**Calculated degrees of spin polarisation near the Fermi level of crystals that contain titanium**

Here we give the degrees of spin polarisation near the Fermi level of 8 crystals that contain titanium. The values come from PBEsol calculations in Quantum ESPRESSO. The mean atomic mass needs no calculation. The formula fixes it.

\begin{tabular}{lrrr}
\hline
crystal & structure & degree of spin polarisation (\%) & mean atomic mass (u) \\
\hline
Cs2TiPCl & P-6m2 & 82.47 & 76.02 \\
TiCdH3F3 & Pmmm & 61.25 & 27.54 \\
TiIn2CoN4 & P-6m2 & 57.72 & 49.06 \\
Ti2NbO6 & C222 & 56.99 & 31.63 \\
TiNbCo6 & P-6m2 & 53.34 & 61.80 \\
Ti2CrCN2 & P-3m1 & 17.71 & 31.29 \\
HfTiN2 & P-6m2 & 15.65 & 63.59 \\
TiNi4Mo & F-43m & 0.39 & 63.10 \\
\hline
\end{tabular}

Cs2TiPCl has the highest degree of spin polarisation near the Fermi level in the table, 82.47 %. TiNi4Mo has the lowest, 0.39 %. For these crystals, the degree of spin polarisation near the Fermi level and the mean atomic mass do not seem to be related.